The values of formation energy and band gap shown here for 10 crystals that contain oxygen come from PBE calculations carried out in Quantum ESPRESSO 7.5. The mean atomic mass was worked out from the formula of each crystal, not from the calculations.

```
crystal     structure  formation energy (eV/atom)  mean atomic mass (u)  band gap (eV)
FeNiO2           P2/m                       -0.72                    37          0.000
Mg2Zn2SnO5        R3m                       -1.74                    38          0.000
Sr2TiMoO6        I4/m                       -2.77                    42          0.000
WMoO6            P4mm                       -2.03                    47          0.203
TaNbO5           I4mm                       -2.63                    51          1.348
CsCu3O2         P-3m1                       -0.74                    59          1.455
WGeO5            I4mm                       -1.70                    48          1.868
ScTaO4           P2_1                       -3.15                    48          3.213
LuTaO4           P2_1                       -3.24                    70          3.358
ZrHf3O8          P2/m                       -3.44                    63          3.744
```

There is a general tendency here: where the band gap is larger, the mean atomic mass is usually higher as well. One exception is ScTaO4 against CsCu3O2: ScTaO4 has the larger band gap (3.213 eV against 1.455 eV), yet its mean atomic mass is lower, at 48 u compared with 59 u. Taking only the 3 crystals that contain tantalum, the mean band gap is 2.640 eV. For the others it is 1.039 eV.